The table below gives the volume per atom, formation energy and maximum atomic spin moment of 8 crystals of three elements, all calculated with PBE in VASP.

```
crystal    structure  volume per atom (Å³)  formation energy (eV/atom)  max. spin moment of an atom (μB)
NbVCo6           R3m                 11.45                       -0.15                               0.0
LuCo9Ge2    I4_1/amd                 12.55                       -0.16                               1.2
Ni7Hg5B3        Pmma                 13.33                        0.09                               0.0
Li2Fe3B2        Pbam                  9.41                       -0.11                               1.3
MgMnB         P6_222                 12.00                       -0.02                               2.1
Nb10Cr3Si   P6_3/mmc                 17.19                        0.08                               0.0
Lu3AlNi8    P6_3/mmc                 14.19                       -0.52                               0.0
Al2NiPt3        Pmma                 14.20                       -0.77                               0.0
```

Ni7Hg5B3 has the highest formation energy in the table (0.09 eV/atom). The lowest formation energy belongs to Al2NiPt3 (-0.77 eV/atom). I see no clear link between the maximum atomic spin moment and the formation energy here. The 3 crystals that contain nickel have a mean formation energy of -0.40 eV/atom. For the others the mean is -0.07 eV/atom.